Table of volume per atom and formation energy for crystals of two elements

Listed below are 6 crystals of two elements with their volume per atom and formation energy. These are calculated values, obtained with r2SCAN+SOC in VASP 6.6.1. The mean atomic mass follows from the formula alone and was not calculated.

| crystal | structure | volume per atom (Å³) | formation energy (eV/atom) | mean atomic mass (u) |
|---|---|---|---|---|
| Mg2Si | antifluorite | 21.115 | -0.2035 | 25.6 |
| Mg2Sn | antifluorite | 25.836 | -0.2413 | 55.8 |
| AlRu | CsCl type | 13.292 | -0.7179 | 64.0 |
| NbSe | NiAs type | 18.031 | -0.6333 | 85.9 |
| AlIr | CsCl type | 13.435 | -1.0392 | 109.6 |
| NbTe | NiAs type | 21.831 | -0.1607 | 110.3 |

There is a general tendency for the formation energy to be higher where the volume per atom is larger. This does not hold for Mg2Sn and Mg2Si. The volume per atom of Mg2Sn is larger, at 25.836 Å³ against 21.115 Å³, but its formation energy is lower, at -0.2413 eV/atom against -0.2035 eV/atom.